## Poisson's ratio, Young's modulus and elastic constant C11 of crystals that contain zirconium

The Poisson's ratio, Young's modulus and elastic constant C11 of 14 crystals that contain zirconium were calculated with SevenNet-l3i5 in SevenNet 0.13.0 and are listed below.

| crystal | structure | Poisson's ratio | Young's modulus (GPa) | C11 (GPa) |
|---|---|---|---|---|
| SrZrO3 | cubic perovskite | 0.265 | 217.42 | 317 |
| ZrNbSiC | R3m | 0.292 | 211.45 | 285 |
| ZrHf2TiN4 | P4mm | 0.296 | 319.18 | 418 |
| Zr4CrN5 | I4/m | 0.310 | 241.49 | 329 |
| ZrHfGe2O8 | I-4m2 | 0.314 | 219.35 | 345 |
| ZrTaN2 | P-6 | 0.329 | 277.61 | 404 |
| ZrHf2SnS8 | R3m | 0.335 | 62.88 | 124 |
| ZrTiGe2O6 | P4/mmm | 0.337 | 164.75 | 259 |
| ZrRu3B2 | P6/mmm | 0.351 | 227.63 | 342 |
| ZrVC | R3m | 0.359 | 128.22 | 289 |
| ZrSi | rock salt | 0.363 | 108.28 | 291 |
| ZrNbO4 | R-3m | 0.373 | 188.39 | 330 |
| ZrHf | R-3m | 0.394 | 64.92 | 134 |
| MgZrAlRu | F-43m | 0.448 | 36.73 | 121 |

Poisson's ratio: maximum 0.448 (MgZrAlRu), minimum 0.265 (SrZrO3). In most cases, the crystal with the higher Young's modulus has the lower Poisson's ratio. Counterexample: ZrNbO4 and ZrHf2SnS8. Young's modulus: 188.39 GPa and 62.88 GPa. Poisson's ratio: 0.373 and 0.335. So ZrNbO4 has the higher Young's modulus and yet the higher Poisson's ratio.